# Table of distance to the site's neighbours, change in volume per atom and maximum gap near the Fermi level for gallium-doped crystals that contain nitrogen

We computed the distance to the site's neighbours, change in volume per atom and maximum gap near the Fermi level of 15 gallium-doped crystals that contain nitrogen with PBEsol in VASP. The values are listed below.

| crystal | crystal structure | defect | mean distance to neighbours (Å) | change in volume (%) | max. gap near the Fermi level (eV) |
|---|---|---|---|---|---|
| Mg2SiSnN4 | C2 | Ga-doped, cell of 32 atoms | 1.9394 | 1.85 | 1.86 |
| MgSiN2 | I-42d | Ga-doped, cell of 40 atoms | 2.0091 | -0.40 | 3.25 |
| AlN | rock salt | Ga-doped, cell of 32 atoms | 2.0624 | 0.92 | 3.65 |
| Mg3MoN4 | Pmn2_1 | Ga-doped, cell of 32 atoms | 1.9885 | -0.31 | 2.85 |
| Sc2AlIn3N6 | Pm | Ga-doped, cell of 24 atoms | 2.2957 | -0.64 | 1.92 |
| AlBN2 | R3m | Ga-doped, cell of 28 atoms | 1.8713 | 0.59 | 2.99 |
| ScN | P6_3/mmc | Ga-doped, cell of 32 atoms | 2.1375 | -0.99 | 0.49 |
| Si3Ge3N8 | P3 | Ga-doped, cell of 28 atoms | 1.8901 | 0.79 | 3.48 |
| KLiSnN2 | P-4m2 | Ga-doped, cell of 30 atoms | 2.0063 | -1.66 | 0.53 |
| Sc3AlInN5 | Cm | Ga-doped, cell of 30 atoms | 2.2002 | -0.89 | 1.42 |
| Ca2ZnN2 | I4/mmm | Ga-doped, cell of 25 atoms | 1.7837 | -0.17 | 0.61 |
| BN | zinc blende | Ga-doped, cell of 54 atoms | 1.7842 | 3.12 | 4.11 |
| Ge3Sn3N8 | Imm2 | Ga-doped, cell of 28 atoms | 2.0168 | 0.54 | 0.86 |
| GeN2 | Pa-3 | Ga-doped, cell of 24 atoms | 2.0544 | 0.86 | 2.14 |
| SiGe2Sn3N8 | C2/m | Ga-doped, cell of 28 atoms | 2.0609 | -1.94 | 1.23 |

In most cases, a larger change in volume per atom goes together with a larger maximum gap near the Fermi level. Ga-doped Mg2SiSnN4 is an exception to this trend: its change in volume per atom is larger than that of Ga-doped MgSiN2 (1.85 % against -0.40 %), yet its maximum gap near the Fermi level is smaller (1.86 eV against 3.25 eV). Averaged over the 4 crystals that contain tin, the maximum gap near the Fermi level is 1.12 eV. For the others, the mean is 2.45 eV.